## Results for crystals of space group P4/mmm that contain chlorine: band gap, density of states near the Fermi level and mean nearest-neighbour distance

We calculated the band gap, density of states near the Fermi level and mean nearest-neighbour distance of 10 crystals of space group P4/mmm that contain chlorine with PBEsol, using VASP, and collect the values below. No calculation was needed for the mean atomic mass, which follows from the formula.

| crystal | mean atomic mass (u) | band gap (eV) | DOS within 0.2 eV of the Fermi level (states/eV per atom) | mean nearest-neighbour distance (Å) |
|---|---|---|---|---|
| Na2AlInCl6 | 40 | 0.00 | 0.1 | 2.6816 |
| Rb2AlTlCl6 | 61 | 0.00 | 0.1 | 2.7254 |
| Sc2PCl3 | 38 | 0.00 | 0.3 | 2.5080 |
| MgZr2P3Cl | 48 | 0.00 | 0.3 | 2.5872 |
| Na2AlTlCl6 | 49 | 0.00 | 0.1 | 2.6541 |
| Cs2HgBiCl6 | 89 | 0.00 | 0.2 | 2.8854 |
| CsSn2PCl6 | 61 | 0.00 | 1.4 | 2.8831 |
| Cs2InAgCl6 | 70 | 0.00 | 0.1 | 2.7355 |
| BaNa2NCl | 47 | 0.00 | 0.3 | 2.6120 |
| Cs2InTlCl6 | 80 | 0.00 | 0.2 | 2.8563 |

Of all entries, Cs2HgBiCl6 has the largest mean nearest-neighbour distance, 2.8854 Å, and Sc2PCl3 the smallest, 2.5080 Å. As the mean nearest-neighbour distance grows, the mean atomic mass tends to grow with it, though not in every case. Na2AlInCl6 and MgZr2P3Cl go against this tendency. Na2AlInCl6 has the larger mean nearest-neighbour distance (2.6816 Å against 2.5872 Å), yet its mean atomic mass, 40 u, is lower than that of MgZr2P3Cl, 48 u.